**Table of maximum zone-centre phonon frequency without LO shift, elastic constant C12, minimum optical phonon frequency and elastic constant C11 for crystals of the Cu3Au type**

The table lists maximum zone-centre phonon frequency without LO shift, elastic constant C12, minimum optical phonon frequency and elastic constant C11 for 8 crystals of the Cu3Au type. All values were calculated at the PBEsol level with GPAW 26.7.0.

```
crystal  max. phonon at Γ, no LO shift (cm⁻¹)  C12 (GPa)  min. optical phonon at Γ (cm⁻¹)  C11 (GPa)
Li3Cu                                  427.55      24.11                           191.19       35.4
YAl3                                   299.02      39.78                           182.31      165.2
VPd3                                   221.87     168.07                           142.89      300.4
FePt3                                  194.03     209.36                           109.58      351.4
LaGe3                                  187.21      54.19                           -52.91      125.9
TiPt3                                  178.99     206.14                           107.31      380.9
NaIn3                                  178.58      27.86                            67.16       52.5
YPb3                                   124.47      53.87                            67.89       64.5
```

The elastic constant C11 ranges from 35.4 GPa for Li3Cu to 380.9 GPa for TiPt3. Crystals with a higher elastic constant C11 mostly have a higher elastic constant C12 as well. YAl3 and LaGe3 go against this tendency. YAl3 has the higher elastic constant C11 (165.2 GPa against 125.9 GPa), but its elastic constant C12 is lower (39.78 GPa against 54.19 GPa). Negative values in the phonon table stand for imaginary frequencies. An imaginary frequency means the structure is not stable in this form.